This table holds minimum optical phonon frequency, maximum zone-centre phonon frequency without LO shift and band gap of 7 crystals that contain sulfur. Each value is a PBE result from VASP.

| crystal | structure | min. optical phonon at Γ (cm⁻¹) | max. phonon at Γ, no LO shift (cm⁻¹) | band gap (eV) |
|---|---|---|---|---|
| Ag8SeS3 | Pm-3m | −31.53 | 211 | 0.000 |
| LiBS2 | I-42d | 158.58 | 670 | 2.508 |
| Au2S | Pn-3m | 29.78 | 383 | 1.982 |
| Mg3Zn2CdS6 | P3m1 | 31.20 | 394 | 1.911 |
| ZnPbSeS | Pmm2 | 51.16 | 233 | 0.558 |
| GaIn3S6 | R3 | 58.22 | 324 | 0.196 |
| Sr2SO | R-3m | 95.74 | 313 | 2.455 |

Mostly, the maximum zone-centre phonon frequency without LO shift is higher in crystals whose band gap is larger. Sr2SO and Mg3Zn2CdS6 go against this. Sr2SO has the larger band gap (2.455 eV against 1.911 eV), yet its maximum zone-centre phonon frequency without LO shift is lower: 313 cm⁻¹ against 394 cm⁻¹. LiBS2 has the largest band gap in the table, 2.508 eV. Ag8SeS3 has the smallest, 0.000 eV.

Measured band gaps are usually larger than those calculated with PBE. Phonon frequencies below zero in the table are imaginary ones. Their presence means that this form of the structure is not stable.